Here are 12 crystals of space group P2/m. Their density and Young's modulus were calculated with SevenNet-l3i5 in SevenNet.

| crystal | density (g/cm³) | Young's modulus (GPa) |
|---|---|---|
| HfNbRu2O8 | 7.1 | 204.04 |
| InCu7O4 | 6.3 | 26.68 |
| Ti6P5C | 4.3 | 143.97 |
| MnCoSb4 | 7.7 | 66.57 |
| AlCuSb4O12 | 6.0 | 135.87 |
| TaNb3O8 | 6.6 | 194.03 |
| Co2NiRuSi8 | 5.2 | 61.49 |
| AlAuSb4O12 | 6.7 | 87.77 |
| AlAgSb4O12 | 6.1 | 120.99 |
| TiNb2RuO8 | 5.5 | 175.32 |
| VAlCd4O8 | 6.5 | 111.63 |
| Rb2Cd8As3P3 | 5.2 | 36.34 |

The density says little about the Young's modulus here. The Young's modulus drops steadily down the group: AlCuSb4O12 135.87 GPa, AlAgSb4O12 120.99 GPa, AlAuSb4O12 87.77 GPa.